# Maximum zone-centre phonon frequency without LO shift and formation energy of crystals of four elements

This table covers 11 crystals of four elements. Listed are maximum zone-centre phonon frequency without LO shift and formation energy, calculated at the PET-MAD-S 1.6 level with UPET. The mean atomic mass is not a calculated result. It follows from the formula.

```
crystal	mean atomic mass (u)	max. phonon at Γ, no LO shift (cm⁻¹)	formation energy (eV/atom)
CdHgAsBr (R3m)	117.0	213.12	-0.3433
CdSnAsP (I2_12_12_1)	84.3	316.03	-0.1869
Zn2Hg3PbS6 (P3m1)	94.3	322.11	-0.4852
Cs4WSnCl12 (P4/mmm)	70.0	334.40	-1.7133
VMoSi3Ge (Amm2)	50.6	378.35	-0.3096
KNaPbN2 (P-4m2)	59.5	421.74	0.4216
Be3AlBi2P (P-6m2)	71.9	584.25	0.2687
NbTlGeC (R3m)	95.5	619.30	0.4079
CaGeCS (Pmm2)	39.2	626.59	-0.1929
Mg2MoN2Cl (P-6m2)	34.7	629.78	-0.8838
YScAl2N4 (P2/m)	30.5	719.64	-1.6227
```

The table shows a tendency for mean atomic mass to be lower where maximum zone-centre phonon frequency without LO shift is higher. NbTlGeC and Cs4WSnCl12 do not fit this pattern. Maximum zone-centre phonon frequency without LO shift is higher for NbTlGeC (619.30 cm⁻¹ against 334.40 cm⁻¹), while its mean atomic mass is higher (95.5 u against 70.0 u).

NbTlGeC (maximum zone-centre phonon frequency without LO shift 619.30 cm⁻¹, mean atomic mass 95.5 u) and CaGeCS (maximum zone-centre phonon frequency without LO shift 626.59 cm⁻¹, mean atomic mass 39.2 u) match closely in maximum zone-centre phonon frequency without LO shift but not in mean atomic mass. Mean maximum zone-centre phonon frequency without LO shift is 590.39 cm⁻¹ for the 3 crystals that contain nitrogen and 424.27 cm⁻¹ for the rest.